Densities in a set of crystals that contain silicon

This entry holds the densities of 13 crystals that contain silicon, as calculated with PET-OMAD-S+D3(BJ) in UPET. The mean atomic mass is not a calculated result. It follows directly from the formula.

```
crystal	structure	density (g/cm³)	mean atomic mass (u)
Li8SiO6	P6_3cm	2.336	11.97
SiO2	Fd-3m	1.952	20.03
MgAl2SiO6	P-3m1	3.356	20.23
ZrSi4C5	R3m	3.899	26.36
SnSiO4	P2	4.394	35.13
Si2GeS6	C2	2.908	35.68
MgZn3Si2Sn2N8	C2	5.589	39.13
Cr2MoSi6	C222	5.758	40.94
CoSi	P2_13	7.067	43.51
LaLuSi2O7	C2	5.389	43.82
ZrHf2SiO8	Amm2	8.065	50.36
Ti2Pt2SiGe	P-4m2	9.876	97.77
CdAu2SiTe4	I-42m	7.397	130.60
```

Of all entries, Ti2Pt2SiGe shows the highest density (9.876 g/cm³) and SiO2 the lowest (1.952 g/cm³). In most pairs of crystals, the one with the higher mean atomic mass also has the higher density. For Si2GeS6 and ZrSi4C5 the order is different: Si2GeS6 has the higher mean atomic mass (35.68 u versus 26.36 u), while its density (2.908 g/cm³) is lower than that of ZrSi4C5 (3.899 g/cm³). The lower density of Si2GeS6 compared with ZrSi4C5 is explained by volume alone. Each atom of Si2GeS6 occupies 20.375 Å³ on average, against 11.226 Å³ in ZrSi4C5, and this outweighs its heavier atoms, because density is mean atomic mass over volume per atom.